For 10 films that contain nickel, the work function, maximum atomic spin moment and density of states near the Fermi level were calculated with LDA, using SIESTA 5.4.2, and the results are collected in the following table. The crystal structures had been relaxed with PBEsol before these calculations.

```
crystal        crystal structure                     film  work function (eV)  max. spin moment of an atom (μB)  DOS within 0.2 eV of the Fermi level (states/eV per atom)
NiPtIr(0001)                   –  13 Å, Ir at the surface               5.803                               0.7                                                      1.746
Ni3Pd(100)                  Pmmn                    4.1 Å               5.362                               0.7                                                      1.935
NiPd(10-10)                P-3m1                    4.6 Å               5.383                               0.8                                                      1.955
CoNi3(0001)             P6_3/mmc                    8.0 Å               5.310                               1.7                                                      1.444
FeCoNi2(110)                Pmmm                    8.0 Å               5.153                               2.7                                                      0.970
Fe2CoNi(110)                Pmmm                    6.1 Å               4.978                               2.7                                                      1.187
FeNi3(111)            Cu3Au type                    8.1 Å               5.100                               2.8                                                      0.866
FeNi2(110)                  Pmmm                    8.1 Å               5.037                               2.9                                                      1.061
FeCoNi(11-20)               P3m1                    6.1 Å               4.347                               3.0                                                      1.271
MnNiSb(110)         half-Heusler                    4.1 Å               4.402                               3.9                                                      0.623
```

- For the 5 crystals that contain iron, the maximum atomic spin moment averages 2.8 μB, against 1.6 μB for the other crystals.
- In general, a larger work function goes together with a smaller maximum atomic spin moment.
- FeNi3(111) and Fe2CoNi(110) form an exception: with work function values of 5.100 eV and 4.978 eV, the maximum atomic spin moment of FeNi3(111) (2.8 μB) is larger than that of Fe2CoNi(110) (2.7 μB).